Calculated formation energy, density of states near the Fermi level and mean nearest-neighbour distance of crystals of space group C2/m that contain iridium

Set: 15 crystals of space group C2/m that contain iridium. Quantities: formation energy, density of states near the Fermi level and mean nearest-neighbour distance. Source: PBEsol calculations in VASP 6.6.1. The mean atomic mass was not computed in these runs. It is set by the composition.

\begin{tabular}{lrrrr}
\hline
crystal & formation energy (eV/atom) & mean atomic mass (u) & DOS within 0.2 eV of the Fermi level (states/eV per atom) & mean nearest-neighbour distance (Å) \\
\hline
NiIr7 & 0.021 & 175.5 & 1.090 & 2.673 \\
Co5Ir & 0.052 & 81.1 & 1.375 & 2.445 \\
Ta2Co3IrRu2 & -0.269 & 116.6 & 0.980 & 2.635 \\
Co6Ir & 0.050 & 78.0 & 1.346 & 2.440 \\
Mn2CoIr & -0.027 & 90.3 & 1.478 & 2.432 \\
Co3NiIr2 & 0.047 & 103.3 & 1.331 & 2.502 \\
AgIrRu2 & 0.392 & 125.6 & 1.329 & 2.646 \\
RhIr3 & -0.017 & 169.9 & 0.972 & 2.690 \\
Ni2Ir3 & 0.021 & 138.8 & 1.371 & 2.542 \\
Cu2AgIr & 0.237 & 106.8 & 0.665 & 2.610 \\
AgPt2Ir & 0.185 & 172.6 & 1.356 & 2.721 \\
Au3Pd2Ir & 0.122 & 166.0 & 0.930 & 2.780 \\
Al3Cu3Ir2 & -0.417 & 82.0 & 0.301 & 2.465 \\
Al4Ir3 & -0.455 & 97.8 & 0.436 & 2.511 \\
IrGe & -0.231 & 132.4 & 0.357 & 2.499 \\
\hline
\end{tabular}

Of all entries, Au3Pd2Ir shows the largest mean nearest-neighbour distance, 2.780 Å. At the other end is Mn2CoIr, with 2.432 Å. In most cases, where the mean nearest-neighbour distance is larger, the mean atomic mass is higher. The trend fails for Cu2AgIr against IrGe. Mean nearest-neighbour distance: 2.610 Å and 2.499 Å. Mean atomic mass: 106.8 u and 132.4 u. The mean atomic mass of Cu2AgIr is lower despite the larger mean nearest-neighbour distance.